Crystals that contain copper: formation energy, mean nearest-neighbour distance and density

Below are the formation energy, mean nearest-neighbour distance and density of 17 crystals that contain copper. None of these numbers are measured. They come from PBEsol calculations done in GPAW 26.7.0.

| crystal | formation energy (eV/atom) | mean nearest-neighbour distance (Å) | density (g/cm³) |
|---|---|---|---|
| In3Cu (I4/mmm) | 0.1646 | 3.08 | 8.145 |
| In5CuAgSn (P4mm) | 0.0239 | 2.96 | 8.177 |
| In5Cu2Sn (P4mm) | 0.0447 | 2.89 | 8.025 |
| Cu5PdSn6 (P-3m1) | −0.1580 | 2.60 | 8.508 |
| MgFeCuMo (P4mm) | 0.3056 | 2.58 | 7.135 |
| Co2Cu3AuSn6 (P312) | −0.0980 | 2.56 | 9.223 |
| AlCu2Ag (P4mm) | −0.0829 | 2.54 | 8.029 |
| Al3CuAg (P2/m) | −0.0635 | 2.54 | 5.189 |
| MgAl2Cu (Cmcm) | −0.1868 | 2.52 | 3.625 |
| Al4CoCu (P4/mmm) | −0.2199 | 2.45 | 4.172 |
| Ga2Cu2Te3S (Pc) | −0.3094 | 2.42 | 5.765 |
| Mg2InCuS4 (I-42m) | −0.9607 | 2.36 | 3.406 |
| Cu2ZnSnS4 (I-4) | −0.4983 | 2.31 | 4.678 |
| GaCuS2 (I-42d) | −0.6162 | 2.28 | 4.406 |
| Co2CuS4 (spinel) | −0.5357 | 2.23 | 5.034 |
| InCuO2 (P3m1) | −0.8750 | 2.06 | 6.403 |
| Cu3SeO2 (P-6m2) | −0.1747 | 1.94 | 6.222 |

If you compare mean nearest-neighbour distances and formation energies, the crystals with the larger mean nearest-neighbour distances mostly also have the higher formation energies. Mg2InCuS4 and Cu3SeO2 are a case where the trend breaks. Although Mg2InCuS4 has the larger mean nearest-neighbour distance, at 2.36 Å versus 1.94 Å, its formation energy is lower, at −0.9607 eV/atom versus −0.1747 eV/atom. Likewise, In5CuAgSn has a larger mean nearest-neighbour distance than MgFeCuMo (2.96 Å and 2.58 Å), while the formation energy of In5CuAgSn, 0.0239 eV/atom, is lower than the 0.3056 eV/atom found for MgFeCuMo.